Worked example with crystals that contain indium: bulk modulus, Young's modulus, c-axis product of resistivity and mean free path and Poisson's ratio

Here we look at 9 crystals that contain indium. For each one, the table gives the bulk modulus, Young's modulus, c-axis product of resistivity and mean free path and Poisson's ratio as calculated with PBEsol using the unnamed plane-wave code.

| crystal | bulk modulus (GPa) | Young's modulus (GPa) | c-axis product of resistivity and mean free path (×10⁻¹⁶ Ω m²) | Poisson's ratio |
|---|---|---|---|---|
| InNi3Sn2 (P6/mmm) | 127.5 | 153 | 9.709 | 0.3004 |
| In2Ni3Cu (P-6m2) | 127.8 | 147 | 10.375 | 0.3084 |
| In2Ni3Sn (P6/mmm) | 124.4 | 145 | 7.152 | 0.3061 |
| Ga2InAsN2 (P3m1) | 108.9 | 120 | 146.610 | 0.3169 |
| In3NiAg (P3m1) | 86.5 | 92 | 20.739 | 0.3221 |
| InAg5 (R32) | 110.2 | 80 | 10.065 | 0.3787 |
| InCuAu2 (P3m1) | 122.3 | 58 | 12.669 | 0.4209 |
| InAgAu2 (P3m1) | 113.5 | 56 | 13.267 | 0.4185 |
| InCuAu2 (P-6m2) | 121.0 | 50 | 12.812 | 0.4305 |

A quick scan shows that the c-axis product of resistivity and mean free path ranges from 7.152 ×10⁻¹⁶ Ω m² for In2Ni3Sn up to 146.610 ×10⁻¹⁶ Ω m² for Ga2InAsN2. One trend stands out: when the bulk modulus is higher, the c-axis product of resistivity and mean free path is in most cases smaller. Looking closely, In2Ni3Cu and In2Ni3Sn do not fit the pattern. The bulk modulus is 127.8 GPa for In2Ni3Cu and 124.4 GPa for In2Ni3Sn, while the c-axis product of resistivity and mean free path is 10.375 ×10⁻¹⁶ Ω m² for In2Ni3Cu and 7.152 ×10⁻¹⁶ Ω m² for In2Ni3Sn, so the c-axis product of resistivity and mean free path of In2Ni3Cu is larger. Likewise, comparing InCuAu2 (P3m1) and InAg5 shows that the tendency does not always hold. The bulk modulus is higher for InCuAu2 (P3m1) (122.3 GPa) than for InAg5 (110.2 GPa), but the c-axis product of resistivity and mean free path is larger for InCuAu2 (P3m1) (12.669 ×10⁻¹⁶ Ω m²) than for InAg5 (10.065 ×10⁻¹⁶ Ω m²). Two crystals, Ga2InAsN2 and InAg5, have nearly equal bulk modulus (108.9 GPa, 110.2 GPa). Their c-axis product of resistivity and mean free path, on the other hand, is clearly different: 146.610 ×10⁻¹⁶ Ω m² compared with 10.065 ×10⁻¹⁶ Ω m².